We calculated the defect formation energy and maximum shift of a host atom for 13 sulfur interstitials in crystals that contain sulfur with PET-OMat-S in UPET. The results are given in the table.

| crystal | crystal structure | defect | defect formation energy (eV) | max. shift of a host atom (Å) |
|---|---|---|---|---|
| Ta5AuS | F-43m | S interstitial, cell of 29 atoms | −0.7 | 0.17 |
| BaNa2S2 | P-3m1 | S interstitial, cell of 31 atoms | 0.6 | 1.05 |
| Pb2SeS | R-3m | S interstitial, cell of 29 atoms | 1.2 | 0.98 |
| Y2CS | R-3m | S interstitial, cell of 29 atoms | 1.4 | 1.16 |
| ZnCd2Se2S | Imm2 | S interstitial, cell of 31 atoms | 1.1 | 1.07 |
| Cd4Hg2TeS5 | Cm | S interstitial, cell of 25 atoms | 1.2 | 1.09 |
| SiS2 | I-42d | S interstitial, cell of 25 atoms | 1.4 | 1.00 |
| Zn3TeSeS | P3m1 | S interstitial, cell of 37 atoms | 1.3 | 0.95 |
| GdS | rock salt | S interstitial, cell of 33 atoms | 5.9 | 0.35 |
| Zn4Te3S | P-43m | S interstitial, cell of 33 atoms | 0.9 | 1.03 |
| ZnS | zinc blende | S interstitial, cell of 33 atoms | 4.0 | 1.03 |
| MnS | R-3m | S interstitial, cell of 29 atoms | 3.4 | 0.97 |
| Cd4Se3S | P3m1 | S interstitial, cell of 33 atoms | 1.3 | 1.20 |

In this table, the defect formation energy and the maximum shift of a host atom showed no clear relation to each other. Of all entries, the S interstitial in GdS had the highest defect formation energy (5.9 eV) and the S interstitial in Ta5AuS the lowest defect formation energy (−0.7 eV).

The defect energies were computed for neutral defects, with atoms exchanged with the pure elements.